Calculated effective hole mass, volume per atom and density of crystals that contain oxygen

The following effective hole mass, volume per atom and density of 12 crystals that contain oxygen come from calculations I ran in the unnamed code with r2SCAN. The mean atomic mass needs no calculation. I derived it from the formula of each crystal.

```
crystal             hole mass (mₑ)  volume per atom (Å³)  density (g/cm³)  mean atomic mass (u)
Mg4ZnCd2O7 (Cm)               1.29                10.574            5.602                 35.67
MgZn4O5 (I-4m2)               0.78                11.799            5.149                 36.58
LaSc2GaO6 (R3)                1.82                12.011            5.455                 39.45
Ti2SnPb3O9 (Cm)               0.65                13.048            8.315                 65.34
LaScO3 (I4/mcm)               0.81                13.187            5.839                 46.37
Ba2TiSnO6 (P4/mmm)            1.16                13.429            6.643                 53.72
Nb2O5 (Cmmm)                  2.01                13.812            4.565                 37.97
Cu8SeO3 (F-43m)               0.50                15.158            5.800                 52.94
MgZnSn6O8 (P1)                1.04                17.668            5.463                 58.12
BaSr2O3 (Cmcm)                0.88                18.111            5.510                 60.09
YBiTeO2 (I4mm)                0.42                19.702            7.712                 91.50
SbNO (I2_12_12_1)             3.09                20.014            4.197                 50.59
```

- The effective hole mass ranges from 0.42 mₑ for YBiTeO2 to 3.09 mₑ for SbNO.
- Where the density is higher, the effective hole mass tends to be smaller.
- Mg4ZnCd2O7 goes against this. Its density is higher than that of MgZn4O5 (5.602 g/cm³ against 5.149 g/cm³), yet its effective hole mass is larger (1.29 mₑ against 0.78 mₑ).

Whether all of these crystals can be made is not something these calculations show. Some of them exist only on paper.